Below are the distance to the site's neighbours and change in volume per atom of 9 aluminium-doped crystals. They come from r2SCAN calculations in VASP.

```
crystal     crystal structure                      defect  mean distance to neighbours (Å)  change in volume (%)
Ge3As4                  I-43d  Al-doped, cell of 28 atoms                            2.488                  −0.1
HfSnS4                   Imma  Al-doped, cell of 24 atoms                            2.445                  −2.4
KNiF3        cubic perovskite  Al-doped, cell of 30 atoms                            1.816                   0.6
Mg2ZnO3                 P-3m1  Al-doped, cell of 24 atoms                            1.995                   1.2
SrSi2                  P4_332  Al-doped, cell of 24 atoms                            2.457                   0.9
Si2Ge3Sn               Pmn2_1  Al-doped, cell of 24 atoms                            2.462                   0.9
InTe                   I4/mcm  Al-doped, cell of 32 atoms                            2.660                  −0.7
MgZn2Cd3O6               P3m1  Al-doped, cell of 36 atoms                            1.811                  −0.9
Au2Pb             cubic Laves  Al-doped, cell of 24 atoms                            3.306                  −1.5
```

The change in volume per atom is largest for Al-doped Mg2ZnO3, at 1.2 %, and smallest for Al-doped HfSnS4, at −2.4 %. Change in volume per atom and distance to the site's neighbours vary without a clear pattern across the table.